For 6 point defects in crystals that contain tellurium, the maximum atomic spin moment and maximum gap near the Fermi level were calculated with HSE06 in VASP, and the table gathers the results. Before these calculations, the crystal structures were relaxed with LDA.

```
crystal	crystal structure	defect	max. spin moment of an atom (μB)	max. gap near the Fermi level (eV)
Mg3MnTe4	P-4m2	H interstitial, cell of 33 atoms	4.35	2.2
Cd2TeSe	P3m1	Bi-doped, cell of 36 atoms	0.26	0.2
Al2CdTe4	I-4	Sb-doped, cell of 35 atoms	0.22	0.9
TaAu3Te2S2	Cmm2	Br-doped, −0.8% biaxial strain in the (010) plane, cell of 32 atoms	0.18	1.2
Sb2TeSe2	–	12.5% Si, sheet	0.17	0.3
BaTe	rock salt	Ba vacancy, cell of 31 atoms	0.12	1.9
```

As far as this table goes, maximum gap near the Fermi level and maximum atomic spin moment appear unrelated. Across the table, maximum gaps near the Fermi level run from 0.2 eV for Bi-doped Cd2TeSe to 2.2 eV for the H interstitial in Mg3MnTe4.